# Crystals of two elements: minimum optical phonon frequency, elastic constant C12, density of states near the Fermi level and volume per atom

This table covers 9 crystals of two elements. Its columns hold the minimum optical phonon frequency, elastic constant C12, density of states near the Fermi level and volume per atom, which we obtain from PBEsol calculations in VASP 6.6.1.

```
crystal     structure  min. optical phonon at Γ (cm⁻¹)  C12 (GPa)  DOS within 0.2 eV of the Fermi level (states/eV per atom)  volume per atom (Å³)
Hg2Ge    antifluorite                             66.2      50.12                                                        0.4                  23.8
Mg2Pt    antifluorite                            202.2      53.23                                                        0.3                  20.0
TiAl2        fluorite                            239.7      68.97                                                        0.6                  19.4
AuSb2        fluorite                             85.5      77.64                                                        0.3                  25.9
Hf2Co    antifluorite                            159.1      80.43                                                        0.9                  18.8
ScAg4            I4/m                            108.4      85.18                                                        0.3                  17.2
GaAu2          I4/mmm                             86.0     126.56                                                        0.3                  16.6
MoAs           I4_1md                            125.0     171.20                                                        0.7                  15.9
Ta2Re3           R-3m                            138.6     239.41                                                        0.6                  15.7
```

The elastic constant C12 and the volume per atom mostly move in opposite directions in this table. The tendency fails for AuSb2 against Mg2Pt: the elastic constant C12 of AuSb2 is higher (77.64 GPa versus 53.23 GPa), and still its volume per atom is larger (25.9 Å³ versus 20.0 Å³). Ta2Re3 has the highest elastic constant C12 in the table, 239.41 GPa, and Hg2Ge has the lowest elastic constant C12, 50.12 GPa.